### Poisson's ratio, mean nearest-neighbour distance and band gap of crystals of three elements

The values of Poisson's ratio, mean nearest-neighbour distance and band gap in this table are calculated, not measured. They come from vdW-DF2 runs in SIESTA for 7 crystals of three elements. The mean atomic mass is given for reference. It follows from the formula alone.

```
crystal  structure  Poisson's ratio  mean atomic mass (u)  mean nearest-neighbour distance (Å)  band gap (eV)
TiPbCl6         R3             0.36                  58.5                                 2.47          1.872
ZnSnO2        P4mm             0.37                  54.0                                 2.14          1.564
AlInO3         R3m             0.28                  38.0                                 1.99          1.684
Ti2GeO6         C2             0.22                  29.4                                 1.82          3.341
ScAlN2      P4/mmm             0.19                  25.0                                 2.21          0.934
ScAlO3         R3m             0.27                  24.0                                 1.96          3.839
Li4PH       I4_1/a             0.23                  10.0                                 1.99          1.383
```

Where the Poisson's ratio is higher, the mean atomic mass is mostly higher too. Compare ScAlO3 with Ti2GeO6. The Poisson's ratio of ScAlO3 is higher, at 0.27 versus 0.22. Its mean atomic mass, at 24.0 u versus 29.4 u, is lower all the same. Of all entries, ZnSnO2 shows the highest Poisson's ratio (0.37). The lowest Poisson's ratio belongs to ScAlN2 (0.19).